Calculated effective electron mass, volume per atom and density of crystals that contain hafnium

Listed here are 13 crystals that contain hafnium together with their effective electron mass, volume per atom and density. The calculations used revPBE as implemented in SIESTA 5.4.2. The mean atomic mass follows directly from each formula and is not a result of the calculations. Since revPBE usually gives slightly larger volumes than measured, its densities are slightly too low.

| crystal | electron mass (mₑ) | volume per atom (Å³) | mean atomic mass (u) | density (g/cm³) |
|---|---|---|---|---|
| Hf2SN2 (P6_3/mmc) | 0.5 | 14.60 | 83.4 | 9.49 |
| ZrHf3O8 (P-43m) | 1.1 | 11.39 | 62.9 | 9.17 |
| HfTiPb2O6 (P4/mmm) | 0.8 | 13.75 | 73.7 | 8.90 |
| ZrHf2N4 (spinel) | 0.3 | 13.64 | 72.0 | 8.77 |
| Hf2SiPbO8 (I-4m2) | 0.6 | 12.90 | 60.0 | 7.73 |
| HfTiN2F2 (P-4m2) | 3.6 | 11.10 | 48.7 | 7.29 |
| Sr2HfSnN4 (C2/m) | 0.2 | 15.14 | 66.1 | 7.25 |
| Zr2HfN4 (Imma) | 0.3 | 13.77 | 59.6 | 7.18 |
| Ba2HfTiO6 (P4/mmm) | 0.7 | 14.17 | 59.7 | 7.00 |
| ZrHfGe2O8 (I-4) | 0.7 | 10.92 | 45.2 | 6.88 |
| Zr5HfN8 (R-3m) | 0.3 | 13.84 | 53.3 | 6.40 |
| HfSiSnO6 (P222_1) | 0.8 | 20.69 | 46.8 | 3.76 |
| HfP2S6 (Fdd2) | 1.6 | 28.75 | 48.1 | 2.78 |

Hf2SN2 and HfP2S6 mark the two ends of the range in density, with 9.49 g/cm³ and 2.78 g/cm³. On the whole, density follows mean atomic mass: where the mean atomic mass is higher, the density tends to be higher.

The trend does not hold for Ba2HfTiO6 and HfTiN2F2. Although the mean atomic mass of Ba2HfTiO6 is higher (59.7 u versus 48.7 u), its density is lower (7.00 g/cm³ versus 7.29 g/cm³). Ba2HfTiO6 has heavier atoms than HfTiN2F2, yet it is less dense because they take up more room, with a volume per atom of 14.17 Å³ against 11.10 Å³. Density is mean atomic mass over volume per atom, so the extra volume outweighs the extra mass.